Crystals of space group I4_1/amd that contain silver: density and lattice parameter a

The numbers below are calculated, not measured. They give density and lattice parameter a for 8 crystals of space group I4_1/amd that contain silver, from PBEsol runs in the unnamed plane-wave code. I didn't calculate the mean atomic mass. It's taken from the formula of each crystal.

```
crystal  density (g/cm³)  a (Å)  mean atomic mass (u)
LiAg               6.135  3.915                    57
AlAg               6.891  3.978                    67
TiAg               7.793  4.095                    78
LuAgS2             7.148  5.294                    87
HoAgS2             6.832  5.347                    84
Ag2PbO2            9.158  5.581                    91
BaAg2O2            7.103  5.810                    77
HoAgTe2            7.903  6.016                   132
```

If you sort by lattice parameter a, the mean atomic mass mostly rises along with it. A larger lattice parameter a tends to mean a higher mean atomic mass. Compare BaAg2O2 with LuAgS2. BaAg2O2 has a larger lattice parameter a (5.810 Å against 5.294 Å). Its mean atomic mass, though, is lower: 77 u against 87 u. LiAg has the smallest lattice parameter a here, 3.915 Å. At the other end is HoAgTe2, with 6.016 Å.